All entries are calculated values: the minimum optical phonon frequency, maximum zone-centre phonon frequency without LO shift and effective electron mass of 17 crystals that contain sulfur, computed with r2SCAN+D3(BJ) using the unnamed code.

| crystal | min. optical phonon at Γ (cm⁻¹) | max. phonon at Γ, no LO shift (cm⁻¹) | electron mass (mₑ) |
|---|---|---|---|
| As4Te4SeS (P2/m) | 15.3 | 229 | 0.105 |
| In4Te2SeS (P3m1) | 16.9 | 237 | 0.110 |
| In4Se3S (P3m1) | 17.7 | 267 | 0.135 |
| GaIn3Se3S (P3m1) | 17.7 | 279 | 0.137 |
| GaInSeS2 (Cmc2_1) | 39.5 | 387 | 0.210 |
| LiCuS (half-Heusler) | 168.0 | 397 | 0.246 |
| HfSiS4 (I4_1/amd) | -54.5 | 596 | 0.372 |
| SiS2 (CdI2 type) | 241.8 | 579 | 0.381 |
| HfSnSe2S2 (P3m1) | 19.5 | 332 | 0.428 |
| GeSnSe2S2 (Pm) | 81.1 | 342 | 0.443 |
| SnS2 (CdI2 type) | 209.4 | 345 | 0.456 |
| Hf3SeS5 (R3) | 57.5 | 327 | 0.597 |
| MoS2 (P6_3/mmc) | 31.9 | 476 | 0.630 |
| GeS2 (Ibam) | 77.7 | 457 | 0.638 |
| SiS2 (Ibam) | 81.1 | 626 | 0.869 |
| ScPSe2S2 (C2) | 67.3 | 571 | 0.968 |
| C4S3Cl4 (P-1) | 40.4 | 1424 | 2.180 |

No crystal in the table exceeds the effective electron mass of C4S3Cl4 (2.180 mₑ), and none falls below that of As4Te4SeS (0.105 mₑ). A higher maximum zone-centre phonon frequency without LO shift is, for most entries, accompanied by a larger effective electron mass. LiCuS and Hf3SeS5 run counter to this tendency. With 397 cm⁻¹, LiCuS has a higher maximum zone-centre phonon frequency without LO shift than Hf3SeS5 with 327 cm⁻¹, but a smaller effective electron mass: 0.246 mₑ compared with 0.597 mₑ. The 4 crystals that contain indium have a mean effective electron mass of 0.148 mₑ, compared with 0.639 mₑ for the others. The table reports imaginary phonon frequencies with a negative sign. Their presence indicates that the structure as given is not a stable one. Calculations of this kind do not show whether all of these crystals can be made, and some of them exist only on paper.